# Worked example: substitution energy and distance to the site's neighbours of point defects in crystals that contain gold

Using the unnamed code with HSE06, substitution energy and distance to the site's neighbours were computed for 7 point defects in crystals that contain gold, and these values make up the table below.

```
crystal    crystal structure                      defect  substitution energy (eV)  mean distance to neighbours (Å)
In2Au           antifluorite  Hg-doped, cell of 24 atoms                      0.42                             2.90
Ag3Au                 I4/mmm  Cu-doped, cell of 32 atoms                      0.45                             2.88
Au                       fcc  Sc-doped, cell of 27 atoms                     −2.26                             2.90
K2AuBr4               P4/mmm  Rb-doped, cell of 28 atoms                     −0.05                             3.54
In3Au4Sn3               P3m1  Cu-doped, cell of 30 atoms                      0.48                             2.76
Au5Sn                    R32  Fe-doped, cell of 24 atoms                      0.18                             2.92
TiAu                  P4/nmm  Zn-doped, cell of 32 atoms                      0.34                             2.96
```

If the rows are compared pairwise, the one with the larger distance to the site's neighbours usually has the lower substitution energy. Compare Zn-doped TiAu with Sc-doped Au. With 2.96 Å against 2.90 Å, Zn-doped TiAu has the larger distance to the site's neighbours, and still its substitution energy is higher: 0.34 eV against −2.26 eV. Both Sc-doped Au and Fe-doped Au5Sn have close values of distance to the site's neighbours (2.90 Å and 2.92 Å), yet Sc-doped Au has a substitution energy of −2.26 eV and Fe-doped Au5Sn one of 0.18 eV.

We treat the defects as neutral and take their energies for exchange of atoms with the pure elements.